Calculated density of states near the Fermi level and work function of films with (110) faces that contain cobalt

The table lists the calculated density of states near the Fermi level and work function of 9 films with (110) faces that contain cobalt, obtained with PBEsol in VASP 6.6.1. All structures are those obtained by prior relaxation with PBE.

```
crystal          crystal structure                     film  DOS within 0.2 eV of the Fermi level (states/eV per atom)  work function (eV)
CdCo2Si(110)                P4/mmm                    3.9 Å                                                        2.0               4.622
MnAlCoCu(110)                 P4mm                    8.3 Å                                                        0.6               4.661
FeCo2Ge(110)               Heusler                    8.1 Å                                                        0.6               4.808
Fe3Co2(110)                      –  10 Å, Co at the surface                                                        1.0               4.855
FeCoNi2Si4(110)                  –   9 Å, Fe at the surface                                                        0.7               4.926
FeCo(110)                CsCl type                   10.0 Å                                                        0.7               4.931
GaCo(110)                CsCl type                   16.3 Å                                                        0.6               4.931
CoNiSi4(110)              I4_1/amd                    7.6 Å                                                        0.4               5.037
CoNiPt2(110)                  Pmmm                    8.7 Å                                                        1.3               5.382
```

The highest density of states near the Fermi level, 2.0 states/eV per atom, belongs to CdCo2Si(110), the lowest, 0.4 states/eV per atom, to CoNiSi4(110). No consistent connection between work function and density of states near the Fermi level appears in the table.